This entry covers 15 crystals that contain lithium. Their Young's modulus and elastic constant C11 were calculated with MACE-MPA-0, using MACE.

\begin{tabular}{lrrr}
\hline
crystal & structure & Young's modulus (GPa) & C11 (GPa) \\
\hline
LiTaO3 & R3c & 202 & 218 \\
LiTiCo6C2 & P4/mmm & 202 & 362 \\
LiYHf2O6 & P4/mmm & 178 & 314 \\
Li2PbSb2O7 & I4/mmm & 170 & 241 \\
LiMg2In2Pd3 & P-4m2 & 83 & 144 \\
NaLiGeTeO6 & R3 & 75 & 204 \\
KLiTi4O8 & F-43m & 73 & 154 \\
LiMnS2 & R-3m & 68 & 86 \\
Li2AuP & P6\_3/mmc & 67 & 119 \\
LiMgH2 & P4/mmm & 57 & 63 \\
LiLaIn6 & P4/mmm & 47 & 57 \\
LiHg & CsCl type & 45 & 42 \\
Li2SnPb & P4/mmm & 37 & 56 \\
CaLiBi & half-Heusler & 36 & 49 \\
LiLu4AlTe8 & F-43m & 34 & 46 \\
\hline
\end{tabular}

The Young's modulus and the elastic constant C11 tend to rise together. Some crystals do not follow this. Compare LiHg with CaLiBi. The Young's modulus of LiHg is higher, at 45 GPa versus 36 GPa. Its elastic constant C11, at 42 GPa versus 49 GPa, is lower all the same. Of all entries, LiTiCo6C2 shows the highest elastic constant C11 (362 GPa). The lowest elastic constant C11 belongs to LiHg (42 GPa).